A table of density of states near the Fermi level, substitution energy, distance to the site's neighbours and change in volume per atom for point defects in crystals that contain sulfur

For 9 point defects in crystals that contain sulfur, we calculate the density of states near the Fermi level, substitution energy, distance to the site's neighbours and change in volume per atom with r2SCAN+D3(BJ), running the calculations in the unnamed plane-wave code, and collect the results in the table below.

```
crystal     crystal structure                      defect  DOS within 0.4 eV of the Fermi level (states/eV per atom)  substitution energy (eV)  mean distance to neighbours (Å)  change in volume (%)
NbW2Se2S4                  Cm   I-doped, cell of 27 atoms                                                       0.22                       1.2                           2.7143                  3.97
Nb2Sn2SeS7               P3m1  Bi-doped, cell of 36 atoms                                                       0.34                       3.0                           2.7810                  3.01
NbMoS4                     Cm  Bi-doped, cell of 36 atoms                                                       0.37                       2.0                           2.9896                  1.49
TiPdMoS6                   Cm  As-doped, cell of 27 atoms                                                       0.24                       1.2                           2.5583                  1.03
Nb2PdSe2S4               C2/m  Al-doped, cell of 45 atoms                                                       0.15                      -0.6                           2.3739                  0.53
Hf4TaTe4S6              P-3m1   I-doped, cell of 60 atoms                                                       0.34                      -0.2                           2.9227                 -0.02
NbW2MoS8                 Pmm2  Br-doped, cell of 48 atoms                                                       0.19                       0.7                           2.5937                 -0.07
ZrSnSe2S2                P2/m  As-doped, cell of 24 atoms                                                       0.17                       1.8                           2.7238                 -1.00
Hf3Te2S4                 P3m1  Nb-doped, cell of 36 atoms                                                       0.27                       2.6                           2.5301                 -1.22
```

Crystals with a higher density of states near the Fermi level mostly have a larger distance to the site's neighbours as well. With a density of states near the Fermi level of 0.27 states/eV per atom, Nb-doped Hf3Te2S4 outranks As-doped ZrSnSe2S2 at 0.17 states/eV per atom. Its distance to the site's neighbours, however, comes out smaller: 2.5301 Å for Nb-doped Hf3Te2S4 against 2.7238 Å for As-doped ZrSnSe2S2. The highest density of states near the Fermi level belongs to Bi-doped NbMoS4 (0.37 states/eV per atom) and the lowest to Al-doped Nb2PdSe2S4 (0.15 states/eV per atom).

The defect energies apply to neutral defects and count atoms as exchanged with the pure elements.